The elastic constant C13, density and elastic constant C12 shown here were obtained from PET-OMAD-S+D3(BJ) calculations in UPET for 13 crystals that contain nitrogen.

| crystal | C13 (GPa) | density (g/cm³) | C12 (GPa) |
|---|---|---|---|
| YSc2InN4 (P4mm) | 109 | 6.0 | 91 |
| YSc2InN4 (I-4m2) | 105 | 6.0 | 95 |
| ScGa5N6 (P3m1) | 104 | 5.7 | 125 |
| YGaIn4N6 (P-3m1) | 104 | 8.0 | 144 |
| Y2Al2In3N7 (R3m) | 101 | 6.9 | 141 |
| Y3Sc2InN6 (P-3m1) | 100 | 6.1 | 103 |
| Y2Al3In3N8 (R-3m) | 98 | 6.7 | 152 |
| Sc2Al3InN6 (P-3m1) | 96 | 5.3 | 136 |
| Sn3N4 (P6_3/m) | 72 | 6.0 | 110 |
| Y2Al5InN8 (R-3m) | 51 | 5.6 | 163 |
| Zr3Ge3N8 (P-6) | 36 | 5.0 | 67 |
| Zr3Si3N8 (P-6) | 28 | 4.3 | 70 |
| YInB2N4 (R3m) | 22 | 5.5 | 81 |

Of all the crystals in the table, YGaIn4N6 had the highest density (8.0 g/cm³), and Zr3Si3N8 had the lowest density (4.3 g/cm³). Crystals with a higher density tended to have a higher elastic constant C13 as well. Y2Al2In3N7 and YSc2InN4 (P4mm) went against this. With 6.9 g/cm³, Y2Al2In3N7 had a higher density than YSc2InN4 (P4mm), which had 6.0 g/cm³. Even so, the elastic constant C13 of Y2Al2In3N7, 101 GPa, was lower than that of YSc2InN4 (P4mm), 109 GPa. A second departure from the tendency appeared for Y2Al3In3N8 against ScGa5N6. The higher density belonged to Y2Al3In3N8 (6.7 g/cm³, compared with 5.7 g/cm³ for ScGa5N6), but the elastic constant C13 we calculated for Y2Al3In3N8 (98 GPa) is lower than that for ScGa5N6 (104 GPa). The mean density was 6.3 g/cm³ for the 8 crystals that contain yttrium and 5.3 g/cm³ for the remaining ones. For ScGa5N6 and Y2Al5InN8, the density was nearly equal, 5.7 g/cm³ against 5.6 g/cm³, yet the elastic constant C13 differed clearly, 104 GPa against 51 GPa.